For 7 point defects in crystals that contain aluminium, I calculated the substitution energy, change in volume per atom and distance to the site's neighbours with PBEsol, using VASP. The values are collected below.

| crystal | crystal structure | defect | substitution energy (eV) | change in volume (%) | mean distance to neighbours (Å) |
|---|---|---|---|---|---|
| Ba2AlSbO6 | Fm-3m | Cd-doped, cell of 40 atoms | 6.774 | 4.863 | 2.1388 |
| LaAlO3 | R-3c | Ge-doped, cell of 40 atoms | 6.104 | 0.315 | 1.8804 |
| AlCuO2 | P6_3/mmc | Se-doped, cell of 32 atoms | 5.689 | 4.206 | 2.3982 |
| Al2InAs3 | C222 | Ge-doped, cell of 24 atoms | 1.526 | 0.338 | 2.5048 |
| Al4CuRh | I422 | Au-doped, cell of 24 atoms | 1.434 | 1.527 | 2.6258 |
| AlGa2Sb2As | P3m1 | Cd-doped, cell of 24 atoms | 0.801 | 0.794 | 2.6967 |
| BaSrAl8 | C2/m | In-doped, cell of 30 atoms | -0.059 | 1.196 | 2.7734 |

At the upper end of the substitution energy values is Cd-doped Ba2AlSbO6 with 6.774 eV. At the lower end is In-doped BaSrAl8 with -0.059 eV. The distance to the site's neighbours and the substitution energy broadly move in opposite directions. Crystals with a larger distance to the site's neighbours mostly have a lower substitution energy. An exception is Cd-doped Ba2AlSbO6: its distance to the site's neighbours (2.1388 Å) is larger than that of Ge-doped LaAlO3 (1.8804 Å), yet its substitution energy (6.774 eV) is higher than that of Ge-doped LaAlO3 (6.104 eV). The 3 crystals that contain oxygen have a mean substitution energy of 6.189 eV, against 0.925 eV for the others. The defect energies are for neutral defects, with atoms exchanged against the pure elements.